**Density and effective electron mass for crystals of space group Fm-3m**

Calculated values of density and effective electron mass for 8 crystals of space group Fm-3m follow. Method: PBE. Program: CP2K.

| crystal | density (g/cm³) | electron mass (mₑ) |
|---|---|---|
| BaCaSn2O6 | 5.9 | 0.119 |
| ScNbPb2O6 | 7.8 | 0.270 |
| Sr2OsH6 | 5.5 | 0.769 |
| Rb2PdCl6 | 3.1 | 0.857 |
| PbAsO3 | 8.4 | 0.232 |
| K2PdCl6 | 2.7 | 0.725 |
| K2TaSbO6 | 6.0 | 0.354 |
| Cs2KAsI6 | 3.8 | 0.393 |

Rb2PdCl6 has the largest effective electron mass in the table (0.857 mₑ), BaCaSn2O6 the smallest effective electron mass (0.119 mₑ). Effective electron mass and density tend to run opposite ways: a larger effective electron mass mostly means a lower density. Against this, ScNbPb2O6 has a larger effective electron mass than BaCaSn2O6 (0.270 mₑ against 0.119 mₑ) but a higher density (7.8 g/cm³ against 5.9 g/cm³). Mean effective electron mass: 0.244 mₑ for the 4 crystals that contain oxygen, 0.686 mₑ for the rest.